Maximum zone-centre phonon frequency without LO shift, longitudinal speed of sound and elastic constant C12 of crystals that contain tellurium

For 14 crystals that contain tellurium I calculated the maximum zone-centre phonon frequency without LO shift, longitudinal speed of sound and elastic constant C12 with MACE-MPA-0 in MACE. The results are in the table that follows.

| crystal | structure | max. phonon at Γ, no LO shift (cm⁻¹) | longitudinal speed of sound (km/s) | C12 (GPa) |
|---|---|---|---|---|
| MoTe2O9 | P-3m1 | 890.45 | 7.79 | 72.79 |
| Rh3Pb2Te2 | R-3m | 201.84 | 3.19 | 43.78 |
| GaCuTeSe | P4/mmm | 121.01 | 3.70 | 57.26 |
| Cd2Hg2TeS3 | P3m1 | 255.82 | 3.14 | 34.24 |
| HgTe | zinc blende | 95.94 | 2.80 | 32.47 |
| Ni2CuTeO6 | R3 | 620.63 | 5.86 | 144.29 |
| Cd4Hg2Te5S | P3m1 | 237.05 | 2.90 | 26.70 |
| Al3CuP2Te2 | P-4m2 | 377.98 | 5.12 | 35.37 |
| Ni2PtTeO6 | R3 | 583.86 | 5.41 | 140.79 |
| LaGdTeO2 | P3m1 | 371.92 | 4.49 | 60.20 |
| Mg4Te2SeS | R3m | 342.14 | 4.53 | 34.59 |
| AgInTe2 | R3m | 172.51 | 2.79 | 31.10 |
| LiInTe2 | P3m1 | 373.55 | 2.69 | 20.12 |
| Zn3HgTe2S2 | P3m1 | 270.89 | 3.14 | 33.53 |

I see a tendency for the longitudinal speed of sound to follow the elastic constant C12: where the elastic constant C12 is higher, the longitudinal speed of sound is mostly higher too. One exception is Rh3Pb2Te2: its elastic constant C12 is higher than that of Mg4Te2SeS (43.78 GPa against 34.59 GPa), yet its longitudinal speed of sound is lower (3.19 km/s against 4.53 km/s). I split the table into the 4 crystals that contain oxygen and the remainder. The mean elastic constant C12 is 104.52 GPa in the first group and 34.92 GPa in the second.